Crystals that contain germanium: calculated formation energy and effective electron mass

For 10 crystals that contain germanium, the formation energy and effective electron mass given below were obtained from rev-vdW-DF2 calculations performed with CP2K 2026.2.

| crystal | formation energy (eV/atom) | electron mass (mₑ) |
|---|---|---|
| SiGe4PbN8 (C2/m) | 0.0791 | 0.15 |
| Ge5SnN8 (I-4) | 0.0330 | 0.17 |
| GeSb2Te2Se2 (R3m) | -0.1771 | 0.17 |
| Si2Ge3SnN8 (Pm) | -0.2725 | 0.29 |
| Ge2SeS (Pmn2_1) | -0.3723 | 0.29 |
| ScGe2SbTe5 (P3m1) | -0.4459 | 0.30 |
| Sc2GeTe2Se2 (Imm2) | -1.0230 | 0.43 |
| ScGeSnSbSe5 (P3m1) | -0.6994 | 0.57 |
| ScGe2SbSe5 (P3m1) | -0.6854 | 0.58 |
| GeH3F (P2_1/c) | -0.5348 | 0.59 |

Among the crystals considered, GeH3F has the largest effective electron mass (0.59 mₑ) and SiGe4PbN8 the smallest (0.15 mₑ). Crystals with a higher formation energy tend to have a smaller effective electron mass. Not all crystals follow this pattern. The formation energy is higher for GeH3F (-0.5348 eV/atom) than for Sc2GeTe2Se2 (-1.0230 eV/atom), whereas the effective electron mass of GeH3F (0.59 mₑ) is larger than that of Sc2GeTe2Se2 (0.43 mₑ).